## The work function, mean nearest-neighbour distance and density of states near the Fermi level of films with (100) faces

Below you will find 9 films with (100) faces, each with its work function, mean nearest-neighbour distance and density of states near the Fermi level. These numbers were calculated, not measured: the method is PBEsol, and the program is VASP.

```
crystal        crystal structure                     film  work function (eV)  mean nearest-neighbour distance (Å)  DOS within 0.2 eV of the Fermi level (states/eV per atom)
BaNi2As2(100)             I4/mmm                    6.1 Å               3.415                                2.490                                                       0.70
InCo2Sb(100)                C2/m                   18.1 Å               4.382                                2.510                                                       0.90
Ni5Pd2(100)                 C2/m                    4.0 Å               4.934                                2.397                                                       2.13
TiW(100)                    Cmmm                   11.0 Å               3.921                                2.649                                                       1.29
Al2Sn(100)                     –   9 Å, Al at the surface               4.147                                2.906                                                       0.51
Al6In(100)                     –  14 Å, Al at the surface               4.036                                2.785                                                       0.43
PdPtSiGe(100)             Pmn2_1                    7.2 Å               4.769                                2.401                                                       0.39
Hf3C2N(100)                 C2/m                    6.8 Å               3.117                                2.238                                                       0.20
LaNi2B2C(100)             I4/mmm                    3.8 Å               3.956                                1.818                                                       0.59
```

Of all the crystals in the table, Al2Sn(100) has the largest mean nearest-neighbour distance, 2.906 Å, and LaNi2B2C(100) has the smallest, 1.818 Å. If you compare the mean nearest-neighbour distance with the work function, no clear pattern shows up in this table. BaNi2As2(100) and InCo2Sb(100) have nearly the same mean nearest-neighbour distance (2.490 Å and 2.510 Å), but clearly different values of the work function: 3.415 eV and 4.382 eV.